### Calculated defect formation energy, outward shift of the neighbours and gap between filled and empty levels of point defects in crystals that contain molybdenum

For 13 point defects in crystals that contain molybdenum, the defect formation energy, outward shift of the neighbours and gap between filled and empty levels were obtained from r2SCAN+D3(BJ) calculations in VASP and are collected in the following table.

<table>
<tr><th>crystal</th><th>crystal structure</th><th>defect</th><th>defect formation energy (eV)</th><th>mean outward shift of neighbours (Å)</th><th>gap between filled and empty levels (eV)</th></tr>
<tr><td>Mo2Se3S</td><td>P3m1</td><td>Se-on-S antisite, cell of 24 atoms</td><td>0.4</td><td>0.03</td><td>0.90</td></tr>
<tr><td>WMo3Se4S4</td><td>P3m1</td><td>Mo vacancy (site 1 of 3), cell of 35 atoms</td><td>6.1</td><td>0.04</td><td>0.00</td></tr>
<tr><td>Mo4Se7S</td><td>Pm</td><td>S-on-Se antisite (site 4 of 7), cell of 24 atoms</td><td>-0.4</td><td>-0.02</td><td>0.91</td></tr>
<tr><td>Mo4Te2Se3S3</td><td>Pm</td><td>Se vacancy (site 2 of 3), cell of 23 atoms</td><td>3.2</td><td>-0.06</td><td>0.12</td></tr>
<tr><td>Mo4Te3SeS4</td><td>P3m1</td><td>S vacancy (site 1 of 4), cell of 35 atoms</td><td>3.7</td><td>0.06</td><td>0.00</td></tr>
<tr><td>WMoTeS3</td><td>P3m1</td><td>Mo-on-W antisite, cell of 24 atoms</td><td>-0.3</td><td>0.00</td><td>0.50</td></tr>
<tr><td>W2MoTeS5</td><td>Cm</td><td>S vacancy (site 1 of 5), cell of 26 atoms</td><td>3.2</td><td>-0.02</td><td>0.44</td></tr>
<tr><td>Mo4Se5S3</td><td>Cm</td><td>Se-on-Mo antisite (site 4 of 4), cell of 24 atoms</td><td>5.9</td><td>0.10</td><td>0.00</td></tr>
<tr><td>Mo2TeS3</td><td>P3m1</td><td>S vacancy (site 3 of 3), cell of 23 atoms</td><td>3.5</td><td>-0.03</td><td>0.00</td></tr>
<tr><td>W3MoSe7S</td><td>P3m1</td><td>Se vacancy (site 2 of 7), cell of 35 atoms</td><td>3.2</td><td>-0.09</td><td>0.63</td></tr>
<tr><td>WMo3SeS7</td><td>Cm</td><td>Se-on-S antisite (site 7 of 7), cell of 24 atoms</td><td>0.5</td><td>0.02</td><td>0.97</td></tr>
<tr><td>Mo4TeSeS6</td><td>Cm</td><td>S-on-Mo antisite (site 4 of 4), cell of 24 atoms</td><td>5.4</td><td>0.11</td><td>0.06</td></tr>
<tr><td>W2Mo2SeS7</td><td>P3m1</td><td>W vacancy (next to 3 S and 3 Se), cell of 35 atoms</td><td>5.6</td><td>-0.01</td><td>0.00</td></tr>
</table>

A tendency for the defect formation energy to be lower in crystals whose gap between filled and empty levels is larger can be seen in the table. Contrary to this tendency, the Se-on-S antisite in WMo3SeS7 has a larger gap between filled and empty levels than the Mo-on-W antisite in WMoTeS3 (0.97 eV against 0.50 eV), while its defect formation energy is higher (0.5 eV against -0.3 eV). The defect formation energy ranges from -0.4 eV for the S-on-Se antisite in Mo4Se7S to 6.1 eV for the Mo vacancy in WMo3Se4S4.

Neutral defects are assumed throughout, and the pure elements serve as the reservoir with which atoms are exchanged.